Work function and surface energy across a set of films that contain sulfur

We calculated the work function and surface energy of 8 films that contain sulfur with LDA, using the unnamed code. The results are shown in the table below.

```
crystal        crystal structure    film  work function (eV)  surface energy (J/m²)
ThS(110)               rock salt   4.0 Å                3.27                    1.6
TiS(10-10)             NiAs type   5.5 Å                4.24                    1.3
TaPbS2(11-20)           P6_3/mmc   6.6 Å                4.35                    1.3
Y4Te4SeS(100)               Imm2   4.4 Å                5.18                    0.7
Cu2SnS3(010)                  Cc   5.6 Å                5.17                    0.6
PbS(110)               rock salt  14.6 Å                4.48                    0.6
MnZnS2(110)               P4/mmm   4.9 Å                4.71                    0.5
MnNiS2(10-10)               R-3m   4.8 Å                5.40                    0.0
```

In this table, a higher surface energy mostly comes with a smaller work function. We should read this as a tendency, since not every pair of crystals follows it. Y4Te4SeS(100) does not follow this pattern. Its surface energy of 0.7 J/m² is higher than the 0.5 J/m² of MnZnS2(110), yet its work function, 5.18 eV, is larger than that of MnZnS2(110) (4.71 eV). Among these crystals, the work function is largest for MnNiS2(10-10), where it reaches 5.40 eV. It is smallest for ThS(110), at 3.27 eV.